### Crystals of three elements: density, minimum direct gap and volume per atom

Here are density, minimum direct gap and volume per atom for 9 crystals of three elements. None of these are measured. They were calculated with PBE+D3(BJ) in VASP. Unlike the other columns, the mean atomic mass is not computed. The formula gives it.

| crystal | mean atomic mass (u) | density (g/cm³) | minimum direct gap (eV) | volume per atom (Å³) |
|---|---|---|---|---|
| AlBN2 (P-4m2) | 16 | 3.40 | 3.06 | 8.045 |
| Mg3H4O5 (P-3m1) | 13 | 2.65 | 4.09 | 8.187 |
| AlBiO3 (R3c) | 57 | 8.51 | 2.98 | 11.085 |
| GeSn3O8 (P2/m) | 46 | 5.88 | 1.89 | 13.104 |
| W4SeS7 (Pm) | 87 | 8.11 | 1.36 | 17.728 |
| WMo2Se6 (Cm) | 94 | 7.93 | 1.37 | 19.764 |
| W2TeSe3 (Pmn2_1) | 122 | 9.63 | 0.87 | 21.052 |
| ZrSn3S8 (C2/m) | 59 | 4.34 | 0.70 | 22.433 |
| Cd2BrCl3 (P3m1) | 69 | 4.39 | 2.86 | 25.893 |

There is a tendency here. A larger minimum direct gap mostly means a smaller volume per atom. Cd2BrCl3 and W4SeS7 are one exception. The minimum direct gap of Cd2BrCl3 is larger (2.86 eV against 1.36 eV). But its volume per atom is larger (25.893 Å³ against 17.728 Å³). For the 3 crystals that contain oxygen, the mean volume per atom comes to 10.792 Å³. For all other crystals, it comes to 19.152 Å³.